## Crystals that contain nitrogen, Young's modulus, elastic constant C44 and maximum zone-centre phonon frequency without LO shift

I calculated the Young's modulus, elastic constant C44 and maximum zone-centre phonon frequency without LO shift of 15 crystals that contain nitrogen with PET-OMAD-S in UPET, and the table below lists the results.

| crystal | Young's modulus (GPa) | C44 (GPa) | max. phonon at Γ, no LO shift (cm⁻¹) |
|---|---|---|---|
| Ba2ScVN4 (P4mm) | 108 | 33.5 | 864.4 |
| ScAlN2 (P-4m2) | 164 | 69.9 | 658.0 |
| Sc2AlGa2N5 (I-4m2) | 174 | 73.3 | 722.2 |
| Zr2HfN3 (I4/mmm) | 363 | 107.0 | 520.0 |
| Hf2Nb2CN3 (P4mm) | 394 | 118.8 | 677.6 |
| YSc2InN4 (I-4m2) | 290 | 124.6 | 513.7 |
| Hf5CN4 (I4/m) | 410 | 133.1 | 629.7 |
| Hf3CN2 (I4/mmm) | 411 | 134.6 | 600.2 |
| Al2GaN3 (I-4m2) | 275 | 154.8 | 758.8 |
| Ti2MoCN2 (P3m1) | 360 | 166.9 | 675.2 |
| Zr5CN4 (R-3m) | 348 | 171.6 | 597.7 |
| Zr3Ta2Nb2N7 (R3m) | 333 | 191.3 | 600.8 |
| Ti3VC2N2 (R-3m) | 428 | 198.8 | 709.9 |
| WMo3N4 (P-6m2) | 497 | 223.6 | 639.1 |
| V3MoN4 (P-6m2) | 570 | 229.8 | 674.9 |

Where the Young's modulus is higher, the elastic constant C44 is usually higher too. The rule is not strict. One exception is Zr2HfN3: its Young's modulus is higher than that of Al2GaN3 (363 GPa against 275 GPa), yet its elastic constant C44 is lower (107.0 GPa against 154.8 GPa). There is one more case of this kind. Although the Young's modulus of Hf5CN4 (410 GPa) is higher than that of Zr3Ta2Nb2N7 (333 GPa), the elastic constant C44 of Hf5CN4 is lower, 133.1 GPa compared with 191.3 GPa for Zr3Ta2Nb2N7. Mean Young's modulus: 184 GPa over the 4 crystals that contain scandium, 399 GPa over all others.